# Calculated maximum shift of a host atom and density of states near the Fermi level of point defects in crystals that contain thorium

The table below lists the maximum shift of a host atom and density of states near the Fermi level of 16 point defects in crystals that contain thorium, all calculated with r2SCAN in the unnamed plane-wave code.

| crystal | crystal structure | defect | max. shift of a host atom (Å) | DOS within 0.4 eV of the Fermi level (states/eV per atom) |
|---|---|---|---|---|
| ThCu2Si2 | I4/mmm | Cu-on-Si antisite, cell of 25 atoms | 0.07 | 0.27 |
| Th3Na | Cu3Au type | Na vacancy, cell of 31 atoms | 0.07 | 1.38 |
| Th3Y | Cu3Au type | Y vacancy, cell of 31 atoms | 0.07 | 1.54 |
| Th3HfPd12 | P-3m1 | H interstitial, cell of 33 atoms | 0.08 | 0.23 |
| ThPd3 | P6_3/mmc | H interstitial, cell of 33 atoms | 0.09 | 0.21 |
| Th2AlH4 | I4/mcm | Al vacancy, cell of 41 atoms | 0.14 | 0.32 |
| ThAu2 | P6/mmm | Au-on-Th antisite, cell of 36 atoms | 0.17 | 0.63 |
| ThAgPO | P4/nmm | F interstitial, cell of 33 atoms | 0.18 | 0.21 |
| ThRhSi3 | I4mm | Si vacancy (5-fold site), cell of 24 atoms | 0.21 | 0.39 |
| ThLuAl6 | P-6m2 | Lu-on-Al antisite (12-fold site), cell of 24 atoms | 0.25 | 0.38 |
| ThFe2Si2 | I4/mmm | Fe interstitial, cell of 26 atoms | 0.28 | 0.62 |
| ThAl3 | P6_3/mmc | Th-on-Al antisite, cell of 24 atoms | 0.30 | 0.52 |
| Th3Al2 | P4/mbm | N interstitial, cell of 31 atoms | 0.33 | 0.94 |
| ThAlRh | P-62m | B interstitial, cell of 28 atoms | 0.44 | 0.57 |
| ThAu | Cmcm | Au interstitial, cell of 25 atoms | 0.56 | 0.86 |
| Th3Au4 | R-3 | Au interstitial, cell of 29 atoms | 0.76 | 0.76 |

The 3 crystals that contain gold have a mean maximum shift of a host atom of 0.50 Å, compared with 0.19 Å for the rest. In this table, the density of states near the Fermi level and the maximum shift of a host atom show no clear relation to each other.